# Calculated density of states near the Fermi level, mean nearest-neighbour distance and band gap for films with (11-20) faces that contain selenium

The table lists density of states near the Fermi level, mean nearest-neighbour distance and band gap for 9 films with (11-20) faces that contain selenium, calculated with PBEsol in GPAW.

| crystal | crystal structure | film | DOS within 0.2 eV of the Fermi level (states/eV per atom) | mean nearest-neighbour distance (Å) | band gap (eV) |
|---|---|---|---|---|---|
| GaIn2Te2Se(11-20) | P3m1 | 6.3 Å | 0.180 | 2.77 | 0.000 |
| PtTeSe(11-20) | P3m1 | 9.8 Å | 0.287 | 2.50 | 0.000 |
| Fe2TeSe(11-20) | P-6m2 | 5.8 Å | 0.970 | 2.38 | 0.000 |
| CrFeTeSe(11-20) | P3m1 | 3.9 Å | 1.140 | 2.43 | 0.000 |
| ZnCuSe2(11-20) | R3m | 5.8 Å | 0.890 | 2.34 | 0.000 |
| TaInSe2(11-20) | P-6m2 | 10.2 Å | 0.365 | 2.64 | 0.000 |
| ZrHfSe4(11-20) | R-3m | 5.0 Å | 0.192 | 2.62 | 0.000 |
| PdTeSe(11-20) | P3m1 | 7.8 Å | 0.543 | 2.55 | 0.000 |
| Cd2SnTeSe2(11-20) | P3m1 | 6.3 Å | 0.301 | 2.73 | 0.000 |

The largest mean nearest-neighbour distance in the table belongs to GaIn2Te2Se(11-20) (2.77 Å), the smallest to ZnCuSe2(11-20) (2.34 Å). In most pairs of crystals, the one with the higher density of states near the Fermi level has the smaller mean nearest-neighbour distance. A departure from this pattern is seen for CrFeTeSe(11-20) and ZnCuSe2(11-20). Their densities of states near the Fermi level are 1.140 states/eV per atom and 0.890 states/eV per atom, so CrFeTeSe(11-20) has the higher density of states near the Fermi level, but the mean nearest-neighbour distances are 2.43 Å and 2.34 Å, so the mean nearest-neighbour distance of CrFeTeSe(11-20) is larger.